We begin with a table of 11 nitrogen vacancies. It shows the maximum atomic spin moment and gap between filled and empty levels of each crystal, calculated in GPAW with r2SCAN.

```
crystal     crystal structure                                               defect  max. spin moment of an atom (μB)  gap between filled and empty levels (eV)
NaSi2N3                Cmc2_1            N vacancy (3-fold site), cell of 35 atoms                               0.2                                     1.196
NaNO2                    Imm2                          N vacancy, cell of 31 atoms                               0.3                                     1.093
Si2GeN4                    P1           N vacancy (site 8 of 16), cell of 27 atoms                               0.2                                     1.085
SiGeN2O                    Cc  N vacancy (next to 2 Ge and 1 Si), cell of 29 atoms                               0.2                                     0.979
Si3Ge3N8                   R3  N vacancy (next to 1 Ge and 2 Si), cell of 27 atoms                               0.2                                     0.917
Zr3Si3N8                   R3           N vacancy (next to 2 Si), cell of 27 atoms                               0.1                                     0.660
Al3AsPN                  Imm2                          N vacancy, cell of 29 atoms                               0.0                                     0.311
Si2Ge3SnN8                 Pm            N vacancy (site 1 of 8), cell of 27 atoms                               0.1                                     0.000
Al5InN6                    R3            N vacancy (site 4 of 4), cell of 23 atoms                               0.1                                     0.000
AlBN2                     R3m   N vacancy (next to 1 Al and 3 B), cell of 27 atoms                               0.0                                     0.000
Ge3N4                    P31c            N vacancy (site 2 of 4), cell of 27 atoms                               0.1                                     0.000
```

In most cases, a crystal whose gap between filled and empty levels is larger also has a maximum atomic spin moment that is larger. The tendency does not hold for every pair. Compare the N vacancy in Al3AsPN and the N vacancy in Si2Ge3SnN8: the N vacancy in Al3AsPN has the larger gap between filled and empty levels (0.311 eV against 0.000 eV), while its maximum atomic spin moment is smaller (0.0 μB against 0.1 μB). The 3 crystals that contain aluminium have a mean gap between filled and empty levels of 0.104 eV, while the others have a mean of 0.741 eV.